## Calculated maximum atomic spin moment and work function of films with (100) faces

We calculate maximum atomic spin moment and work function for 10 films with (100) faces with PBEsol, using Quantum ESPRESSO, and list them below.

```
crystal,crystal structure,film,max. spin moment of an atom (μB),work function (eV)
Co2NiCu(100),I4/mmm,5.1 Å,1.904,4.83
VNi4Si2Ge(100),–,"9 Å, V at the surface",1.540,4.21
VRh2Sn(100),I4/mmm,4.0 Å,0.001,4.65
Mn2CrSe3(100),Immm,5.6 Å,3.900,4.04
Mn2As(100),–,"7 Å, Mn at the surface",2.909,4.15
CoPd(100),Pmmn,9.2 Å,2.099,4.53
Co3Pd(100),Imm2,3.9 Å,1.996,4.67
FeCoPt(100),Imm2,3.9 Å,2.968,4.80
MgFeF4(100),Cmmm,13.4 Å,3.411,5.32
Co5Ru(100),C2/m,18.3 Å,1.854,5.16
```

The work function ranges from 4.04 eV for Mn2CrSe3(100) to 5.32 eV for MgFeF4(100). Sorted by work function, the crystals show no clear pattern in maximum atomic spin moment. The crystals VRh2Sn(100) and Co3Pd(100) have nearly the same work function, 4.65 eV and 4.67 eV, but clearly different maximum atomic spin moments, 0.001 μB and 1.996 μB.